This table gives calculated values of the mean nearest-neighbour distance, bulk modulus and elastic constant C13 for 12 crystals that contain indium. All values come from MACE-MPA-0 calculations run in MACE.

```
crystal     structure  mean nearest-neighbour distance (Å)  bulk modulus (GPa)  C13 (GPa)
AlGa3In4N8        P-4                               2.0102              132.66     109.96
Sc3InO6            R3                               2.0877              163.79     101.94
GaIn4N5          R-3m                               2.2935              177.10      99.55
GaIn3Cu4O8      P-3m1                               1.9357              117.64      83.51
La2LuInO6          R3                               2.2340              120.64      83.04
GaInS3       P6_3/mmc                               2.4705               78.91      45.94
In2SbAs         P-4m2                               2.7574               45.37      38.11
In8As4P3N         R3m                               2.4952               60.08      37.91
In6As5N          P3m1                               2.5476               58.00      37.18
LiInO          P4/mmm                               2.1684               71.68      28.60
GaIn6Sb7           R3                               2.7982               42.04      23.95
In2TeS           R-3m                               2.9582               33.02      23.59
```

The largest mean nearest-neighbour distance in the table belongs to In2TeS and the smallest mean nearest-neighbour distance to GaIn3Cu4O8. The mean nearest-neighbour distance and the bulk modulus tend to move in opposite directions in this table, although not every pair of crystals follows the pattern. GaIn4N5 and GaIn3Cu4O8 go against this tendency. The mean nearest-neighbour distance is 2.2935 Å for GaIn4N5 and 1.9357 Å for GaIn3Cu4O8, so it is larger for GaIn4N5, but the bulk modulus of GaIn4N5 is higher: 177.10 GPa compared with 117.64 GPa.